# Work function and density of states near the Fermi level of films with (0001) faces

The table below lists the work function and density of states near the Fermi level of 9 films with (0001) faces, all calculated with vdW-DF2 in SIESTA 5.4.2. These calculations start from structures that had already been relaxed with PBEsol.

<table>
<tr><th>crystal</th><th>crystal structure</th><th>film</th><th>work function (eV)</th><th>DOS within 0.2 eV of the Fermi level (states/eV per atom)</th></tr>
<tr><td>Ni(0001)</td><td>–</td><td>10 Å, Ni at the surface</td><td>4.92</td><td>2.0</td></tr>
<tr><td>TiTa2(0001)</td><td>P-3m1</td><td>14.1 Å</td><td>3.49</td><td>1.7</td></tr>
<tr><td>Co2Ni3(0001)</td><td>–</td><td>10 Å, Co at the surface</td><td>4.96</td><td>1.4</td></tr>
<tr><td>Ni3Au2(0001)</td><td>–</td><td>10 Å, Au at the surface</td><td>5.05</td><td>1.2</td></tr>
<tr><td>Ni3Cu2(0001)</td><td>–</td><td>10 Å, Cu at the surface</td><td>5.02</td><td>1.2</td></tr>
<tr><td>Co2Ni(0001)</td><td>CdI2 type</td><td>12.0 Å</td><td>5.07</td><td>1.2</td></tr>
<tr><td>Fe3Ni2(0001)</td><td>R-3m</td><td>8.1 Å</td><td>3.62</td><td>1.2</td></tr>
<tr><td>TaSi2(0001)</td><td>P6_422</td><td>6.6 Å</td><td>4.19</td><td>0.9</td></tr>
<tr><td>Ga(0001)</td><td>–</td><td>12 Å, Ga at the surface</td><td>4.53</td><td>0.5</td></tr>
</table>

Comparing the work function with the density of states near the Fermi level row by row, no consistent pattern shows up. The density of states near the Fermi level spans from 0.5 states/eV per atom for Ga(0001) up to 2.0 states/eV per atom for Ni(0001).